Calculated band gaps of crystals that contain phosphorus

This table holds calculated band gaps of 10 crystals that contain phosphorus. Method: WC, program: Quantum ESPRESSO. The structures used here are PBEsol relaxations. Mean atomic masses come from the formulas, not from the calculations.

| crystal | mean atomic mass (u) | band gap (eV) |
|---|---|---|
| B12SbP (R3m) | 20 | 2.55 |
| Al3InP4 (P-43m) | 40 | 1.62 |
| AlGaAsP (Pmm2) | 51 | 1.12 |
| K3Li3AsP (R3m) | 31 | 1.07 |
| Ga3In2As3P2 (Imm2) | 73 | 0.20 |
| WPN3 (Amm2) | 51 | 0.00 |
| Ga3P2N (P3m1) | 48 | 0.00 |
| Cd3BiAs2P (P-6m2) | 104 | 0.00 |
| NbP (I4_1md) | 62 | 0.00 |
| MnAuP (P-62m) | 94 | 0.00 |

The mean atomic mass and the band gap tend to move in opposite directions: a higher mean atomic mass mostly comes with a smaller band gap. Ga3In2As3P2 does not fit this trend. Its mean atomic mass is higher than that of Ga3P2N (73 u against 48 u), yet its band gap is larger (0.20 eV against 0.00 eV).